Here are the calculated elastic constant C11, elastic constant C44 and mean nearest-neighbour distance of 7 crystals of three elements. Method: SevenNet-0, run in SevenNet.

```
crystal    structure  C11 (GPa)  C44 (GPa)  mean nearest-neighbour distance (Å)
ZrHf3N4        P-6m2      392.9        102                                2.272
ZrSiO4      I4_1/amd      368.3         86                                1.728
MnSiO3           R-3      363.9         42                                1.851
TaW2Mo       Heusler      313.8         31                                2.781
Al3AsP2         P3m1      134.0         31                                2.390
Mn3Al3Rh2      P-6m2      212.2         30                                2.512
Ca3PbF8        Pm-3m      132.1         24                                2.420
```

- Across the table, the mean nearest-neighbour distance ranges from 1.728 Å for ZrSiO4 to 2.781 Å for TaW2Mo.
- Crystals with a larger mean nearest-neighbour distance mostly have a lower elastic constant C44.
- TaW2Mo and Ca3PbF8 break the trend. With 2.781 Å, the mean nearest-neighbour distance of TaW2Mo is larger than the 2.420 Å of Ca3PbF8. The elastic constant C44 of TaW2Mo is higher, though: 31 GPa against 24 GPa.